# Transverse speed of sound and Young's modulus, computed for crystals of space group Pmn2_1

This table lists transverse speed of sound and Young's modulus for 9 crystals of space group Pmn2_1, all calculated with PET-MAD-S 1.6 in UPET.

| crystal | transverse speed of sound (km/s) | Young's modulus (GPa) |
|---|---|---|
| CsRbBa2I6 | 1.18 | 15.37 |
| CdPbSe2 | 1.23 | 26.88 |
| Ga2AsCl | 1.83 | 34.14 |
| GaAlAs2 | 2.99 | 100.03 |
| GaAlP2 | 3.89 | 121.68 |
| MoTeSe | 3.00 | 167.02 |
| Li2AlCuN2 | 4.41 | 189.27 |
| Hf2SiC | 2.98 | 222.56 |
| GaAlN2 | 5.00 | 295.77 |

Roughly speaking, crystals with a higher transverse speed of sound tend to have a higher Young's modulus too. One exception is GaAlP2 against Hf2SiC: GaAlP2 has the higher transverse speed of sound (3.89 km/s versus 2.98 km/s), but its Young's modulus is lower, 121.68 GPa versus 222.56 GPa. Here's a series where only one element changes down the group: GaAlN2 295.77 GPa, GaAlP2 121.68 GPa, GaAlAs2 100.03 GPa. Young's modulus goes down at each step.